Density of states near the Fermi level, degree of spin polarisation near the Fermi level and net spin moment per atom of crystals of space group I4mm that contain arsenic from calculation

For 7 crystals of space group I4mm that contain arsenic, the density of states near the Fermi level, degree of spin polarisation near the Fermi level and net spin moment per atom given in the table were obtained from r2SCAN calculations performed with VASP 6.6.1. Prior to these calculations, all structures were relaxed with PBEsol. The mean atomic mass is not a calculated result but follows directly from the chemical formula.

```json
[
  {"crystal": "SmMn2AlAs", "DOS within 0.2 eV of the Fermi level (states/eV per atom)": 1.41, "degree of spin polarisation (%)": 36.1, "net moment per atom (μB)": 2.209, "mean atomic mass (u)": 72.4},
  {"crystal": "ErMn2AlAs", "DOS within 0.2 eV of the Fermi level (states/eV per atom)": 1.37, "degree of spin polarisation (%)": 65.6, "net moment per atom (μB)": 1.519, "mean atomic mass (u)": 75.8},
  {"crystal": "GdMn2AlAs", "DOS within 0.2 eV of the Fermi level (states/eV per atom)": 0.63, "degree of spin polarisation (%)": 29.4, "net moment per atom (μB)": 2.411, "mean atomic mass (u)": 73.8},
  {"crystal": "ScMn2AlAs", "DOS within 0.2 eV of the Fermi level (states/eV per atom)": 0.54, "degree of spin polarisation (%)": 24.8, "net moment per atom (μB)": 0.956, "mean atomic mass (u)": 51.3},
  {"crystal": "LuMn2AlAs", "DOS within 0.2 eV of the Fermi level (states/eV per atom)": 0.54, "degree of spin polarisation (%)": 26.9, "net moment per atom (μB)": 0.949, "mean atomic mass (u)": 77.3},
  {"crystal": "KFe2BiAs", "DOS within 0.2 eV of the Fermi level (states/eV per atom)": 0.49, "degree of spin polarisation (%)": 3.1, "net moment per atom (μB)": 0.839, "mean atomic mass (u)": 86.9},
  {"crystal": "CsFe2SiAs", "DOS within 0.2 eV of the Fermi level (states/eV per atom)": 0.42, "degree of spin polarisation (%)": 48.2, "net moment per atom (μB)": 0.538, "mean atomic mass (u)": 69.5}
]
```

- Of all entries, GdMn2AlAs shows the largest net spin moment per atom, 2.411 μB, and CsFe2SiAs the smallest, 0.538 μB.
- Across the table, the net spin moment per atom generally follows the density of states near the Fermi level: where the density of states near the Fermi level is higher, the net spin moment per atom is usually larger too.
- For SmMn2AlAs and GdMn2AlAs the tendency does not hold. With 1.41 states/eV per atom, the density of states near the Fermi level of SmMn2AlAs is higher than the 0.63 states/eV per atom of GdMn2AlAs, yet its net spin moment per atom, 2.209 μB, is smaller than 2.411 μB.